The table reports distance to the site's neighbours and change in volume per atom for 13 point defects in crystals that contain gallium. These values were not measured but calculated, with GFN1-xTB in tblite 0.8.0.

\begin{tabular}{lrrrr}
\hline
crystal & crystal structure & defect & mean distance to neighbours (Å) & change in volume (\%) \\
\hline
GaAs & wurtzite & Pb-doped, cell of 36 atoms & 2.7805 & 1.977 \\
AlGa5As6 & P3m1 & Hg-doped, cell of 36 atoms & 2.6985 & 0.810 \\
Al2Ga4SbAs5 & Pm & Te-doped, cell of 48 atoms & 2.6406 & 0.887 \\
Al5GaAs3P3 & Cm & Sb-doped, cell of 24 atoms & 2.6050 & 1.229 \\
AlGaAsP & R3m & Ge-doped, cell of 28 atoms & 2.5808 & 1.451 \\
AlGa2As3 & Imm2 & Se-doped, −1\% biaxial strain in the (001) plane, cell of 30 atoms & 2.5518 & 1.810 \\
GaIn5As3P3 & P3m1 & Sn-doped, cell of 48 atoms & 2.5413 & -0.322 \\
Al2Ga3As2P3 & Cm & 25\% Mg & 2.5053 & 0.597 \\
Al2GaP3 & Imm2 & Ge-doped, −2\% biaxial strain in the (100) plane, cell of 30 atoms & 2.4893 & 1.414 \\
GaAl3As4 & R3m & 16.7\% Si & 2.3746 & 0.333 \\
GaInAsP & R3m & O-doped, cell of 32 atoms & 2.2997 & -2.549 \\
AlGa3O6 & Cm & 11.1\% Sn & 2.2035 & 1.171 \\
Ga2O3 & C2/m & 8.33\% Ge & 1.7763 & 2.249 \\
\hline
\end{tabular}

The largest change in volume per atom in the table is found for Ga2O3 with 8.33% Ge (2.249 %), and the smallest change in volume per atom for O-doped GaInAsP (-2.549 %). For the crystals considered here, distance to the site's neighbours and change in volume per atom vary largely independently of each other. For Se-doped AlGa2As3 and Sn-doped GaIn5As3P3, the distance to the site's neighbours is almost identical (2.5518 Å against 2.5413 Å), whereas the change in volume per atom differs clearly (1.810 % against -0.322 %).